# Worked example: mean nearest-neighbour distance and surface energy of films with (001) faces

The mean nearest-neighbour distance and surface energy of 8 films with (001) faces were calculated with PET-OMat-S. The program was UPET. The results are in the table.

```
crystal       crystal structure    film  mean nearest-neighbour distance (Å)  surface energy (J/m²)
PbTe(001)             rock salt  16.1 Å                                3.166                   0.14
Ag(001)                     fcc  12.4 Å                                2.918                   0.78
ZrSiGe(001)                C2/c  11.3 Å                                2.643                   1.40
Ru2SiGe(001)               P2_1  14.3 Å                                2.411                   2.03
Pt4Ru(001)                 Immm   6.9 Å                                2.676                   1.83
VNiPt(001)                 C2/c  10.7 Å                                2.556                   2.05
Ni3Pt2(001)                C2/m  12.4 Å                                2.529                   2.14
YS(001)               rock salt   5.5 Å                                2.735                   0.48
```

There is a trend. A larger mean nearest-neighbour distance tends to go with a lower surface energy. The trend has exceptions. One is Ag(001). Its mean nearest-neighbour distance is 2.918 Å, above the 2.735 Å of YS(001). But its surface energy, 0.78 J/m², is higher than the 0.48 J/m² of YS(001). The surface energy ranges from 0.14 J/m² for PbTe(001) to 2.14 J/m² for Ni3Pt2(001).